### Calculated band gap, ionisation energy and electron affinity of films with (001) faces

Calculations with PBE+D3(BJ) in VASP 6.6.1 gave the band gap, ionisation energy and electron affinity listed here for 11 films with (001) faces. Before these calculations, the crystal structures were relaxed with PBEsol.

| crystal | crystal structure | film | band gap (eV) | ionisation energy (eV) | electron affinity (eV) |
|---|---|---|---|---|---|
| KCl(001) | rock salt | 9.3 Å | 5.0 | 6.2 | 1.19 |
| BeO(001) | P4_2/mnm | 12.1 Å | 5.5 | 7.0 | 1.46 |
| Ba2PbO4(001) | I4/mmm | 6.6 Å | 1.6 | 3.7 | 2.14 |
| SrMgO2(001) | Pnma | 5.4 Å | 2.7 | 5.5 | 2.80 |
| Na3PS4(001) | I-43m | 6.9 Å | 2.7 | 6.0 | 3.29 |
| Ge(001) | diamond | 21.3 Å, H-capped | 0.5 | 4.4 | 3.88 |
| SiGeSn(001) | C2/m | 16.0 Å, H-capped | 0.6 | 4.6 | 3.97 |
| ZnO(001) | rock salt | 8.5 Å | 0.8 | 5.1 | 4.27 |
| SiO2(001) | P4_12_12 | 7.0 Å | 3.5 | 8.1 | 4.56 |
| SiGeO4(001) | C2 | 6.3 Å | 2.9 | 8.1 | 5.20 |
| SnO2(001) | rutile | 6.4 Å | 0.8 | 6.8 | 6.01 |

BeO(001) had the largest band gap, 5.5 eV, and Ge(001) the smallest, 0.5 eV. On the whole, the ionisation energy rose with the band gap, though not in every case. This did not hold for SrMgO2(001) and SnO2(001). SrMgO2(001) had a larger band gap (2.7 eV, against 0.8 eV for SnO2(001)), and yet its ionisation energy was lower: 5.5 eV against 6.8 eV.